The table below lists the electron affinity and minimum direct gap of 10 films that contain tellurium, which I calculated with WC in SIESTA. The geometries come from an earlier relaxation with r2SCAN.

```
crystal            crystal structure    film  electron affinity (eV)  minimum direct gap (eV)
MgZn4Te5(11-20)                  R3m   8.7 Å                     3.2                     2.13
Zn5Te4Se(11-20)                  R3m   8.5 Å                     3.4                     1.95
Cd6TeS5(100)                      C2   6.3 Å                     3.8                     1.66
MgHgTe2(11-20)                   R3m   6.9 Å                     3.7                     1.56
Sc2Ge2Te4Se(010)                  Cm   5.8 Å                     3.7                     1.53
Ge2TeSe(010)                      Cm   8.1 Å                     4.1                     1.04
GeSn4Te4Se(11-20)                R3m   4.3 Å                     3.7                     0.95
SnPb2Te2Se(11-20)              P-3m1   8.9 Å                     3.7                     0.90
Ge2Sb2Te5(010)                    Cm  12.0 Å                     4.0                     0.61
Sn2Te5(010)                     C2/m  10.7 Å                     4.1                     0.45
```

As a rule in this table, a larger minimum direct gap goes together with a smaller electron affinity. An exception is Cd6TeS5(100): its minimum direct gap is larger than that of GeSn4Te4Se(11-20) (1.66 eV against 0.95 eV), yet its electron affinity is larger (3.8 eV against 3.7 eV). Likewise, Ge2TeSe(010) does not follow the trend when set against SnPb2Te2Se(11-20): with 1.04 eV its minimum direct gap is larger than the 0.90 eV of SnPb2Te2Se(11-20), and still its electron affinity is larger (4.1 eV vs. 3.7 eV).